### Table of formation energy and lattice parameter a, crystals of space group P3m1 that contain phosphorus

This table holds calculated formation energy and lattice parameter a for 9 crystals of space group P3m1 that contain phosphorus. The method was PBEsol, and the program was Quantum ESPRESSO. Mean atomic mass is a property of the formula, not an output of the calculations.

| crystal | mean atomic mass (u) | formation energy (eV/atom) | a (Å) |
|---|---|---|---|
| Al2B2AsPN2 | 26.19 | -0.7031 | 3.202 |
| GaB5As3P3 | 36.79 | -0.1045 | 3.346 |
| MnCrAsP | 53.21 | -0.3263 | 3.434 |
| In3P2N | 70.07 | 0.0015 | 3.936 |
| CsKSn2P2 | 78.56 | -0.3614 | 4.020 |
| Zn2PI | 72.16 | -0.3260 | 4.022 |
| Al3Sb2P | 59.24 | -0.2049 | 4.177 |
| In6SbAs4P | 95.11 | -0.1593 | 4.328 |
| In4Sb3P | 106.94 | -0.0615 | 4.482 |

A higher mean atomic mass usually goes with a larger lattice parameter a in this table. Compare CsKSn2P2 and Al3Sb2P. CsKSn2P2 has the higher mean atomic mass, 78.56 u against 59.24 u. Its lattice parameter a, 4.020 Å, is still smaller than the 4.177 Å of Al3Sb2P. Mean lattice parameter a: 4.329 Å for the 3 crystals that contain antimony, 3.660 Å for the others. Top of the range in lattice parameter a: In4Sb3P, 4.482 Å. Bottom: Al2B2AsPN2, 3.202 Å.